# Density of states near the Fermi level and substitution energy of point defects in crystals that contain titanium

The table below lists the density of states near the Fermi level and substitution energy of 16 point defects in crystals that contain titanium, calculated with r2SCAN in VASP 6.6.1.

```
crystal	crystal structure	defect	DOS within 0.4 eV of the Fermi level (states/eV per atom)	substitution energy (eV)
HfTiCN	P4mm	O-doped, cell of 32 atoms	0.25	-1.764
TiAl6W	P4/mmm	V-doped, cell of 32 atoms	0.25	-0.715
TiC	rock salt	S-doped, cell of 54 atoms	0.17	-0.397
TiNb2Mo3	P4/mmm	Ta-doped, cell of 24 atoms	1.03	-0.093
TiAl6Mo	P4/mmm	Si-doped, cell of 32 atoms	0.32	0.097
Ti6Ga2C	P4/mmm	Ta-doped, cell of 36 atoms	0.92	0.251
Ti3Co3SiGe2	P-6	Al-doped, cell of 27 atoms	0.66	0.328
TiAlCu2	Heusler	Ge-doped, cell of 32 atoms	0.44	0.893
Ti5Se4	I4/m	Te-doped, cell of 27 atoms	0.75	1.073
Hf2TiCN2	P-3m1	Nb-doped, cell of 24 atoms	0.34	1.251
HfTiN2	P4/mmm	Nb-doped, cell of 32 atoms	0.39	1.407
Ti3Au	Pm-3n	Ag-doped, cell of 32 atoms	1.02	1.661
Ti3In3Ir2	P-62m	Mo-doped, cell of 24 atoms	0.46	1.853
HfTi2CN2	P-3m1	Mo-doped, cell of 24 atoms	0.29	2.358
Zr2HfTiN4	P2/m	W-doped, cell of 32 atoms	0.35	3.771
Hf3Ti3C2N4	Cm	Sn-doped, cell of 36 atoms	0.29	6.240
```

In this table, substitution energy and density of states near the Fermi level show no clear relation. Ta-doped TiNb2Mo3 has the highest density of states near the Fermi level, 1.03 states/eV per atom, and S-doped TiC the lowest, 0.17 states/eV per atom. Averaged over the 6 crystals that contain hafnium, the density of states near the Fermi level is 0.32 states/eV per atom. The remaining crystals average 0.60 states/eV per atom.

Each defect is neutral, and any atom added or removed comes from or goes to the pure element.